For each of 6 point defects in crystals that contain indium, the following table gives the defect formation energy, maximum shift of a host atom and outward shift of the neighbours as calculated with PET-OMAD-S in UPET.

```
crystal	crystal structure	defect	defect formation energy (eV)	max. shift of a host atom (Å)	mean outward shift of neighbours (Å)
Al3InC3	P-6m2	Al vacancy (4-fold site), cell of 27 atoms	2.36	1.13	0.85
AlIn3PN3	Pm	N vacancy (site 1 of 3), cell of 31 atoms	1.66	0.50	0.20
In2AsN	R3m	As vacancy, cell of 27 atoms	-0.28	0.47	-0.20
GaInSb2	R3m	Sb-on-Ga antisite (site 1 of 2), cell of 32 atoms	1.01	0.24	0.20
YIn3N4	Pm-3m	N vacancy (next to 6 In), cell of 31 atoms	1.14	0.04	0.04
MgIn7	Fm-3m	Mg-on-In antisite (next to 12 In), cell of 32 atoms	-0.26	0.03	-0.03
```

There is a general tendency for the outward shift of the neighbours to be larger where the defect formation energy is higher. This does not hold for the N vacancy in YIn3N4 compared with the Sb-on-Ga antisite in GaInSb2. With a higher defect formation energy, 1.14 eV versus 1.01 eV, the N vacancy in YIn3N4 nonetheless has a smaller outward shift of the neighbours, 0.04 Å versus 0.20 Å.